Calculated with PBE in VASP: formation energy, volume per atom and net spin moment per atom of 8 crystals of space group Imm2. Unlike the other columns, the mean atomic mass needs no calculation. The formula fixes it. PBE usually gives volumes slightly larger than measured, and so densities slightly too low.

| crystal | formation energy (eV/atom) | mean atomic mass (u) | volume per atom (Å³) | net moment per atom (μB) |
|---|---|---|---|---|
| MgCr4FeO8 | -1.982 | 29.72 | 10.6 | 0.3 |
| MnCr11P6 | -0.411 | 45.15 | 11.7 | 0.2 |
| ZrTi2TaVN5 | -1.403 | 48.89 | 10.3 | 0.1 |
| BaSrRu2O6 | -1.764 | 52.31 | 12.9 | 0.4 |
| ZrNi11Mo | -0.130 | 64.06 | 12.0 | 0.0 |
| CaFeSn | -0.145 | 71.54 | 22.7 | 0.3 |
| V2GaIn2Sb5 | 0.183 | 101.00 | 32.5 | 0.4 |
| Al2GaNi2Pb5 | 0.067 | 127.71 | 24.5 | 0.0 |

32.5 Å³ for V2GaIn2Sb5 is the largest volume per atom listed. The smallest is 10.3 Å³, for ZrTi2TaVN5. Sorting by mean atomic mass brings out a trend. A higher mean atomic mass generally means a larger volume per atom. The tendency does not always hold. For ZrTi2TaVN5, the mean atomic mass is higher than for MgCr4FeO8 (48.89 u against 29.72 u), and still its volume per atom is smaller (10.3 Å³ against 10.6 Å³).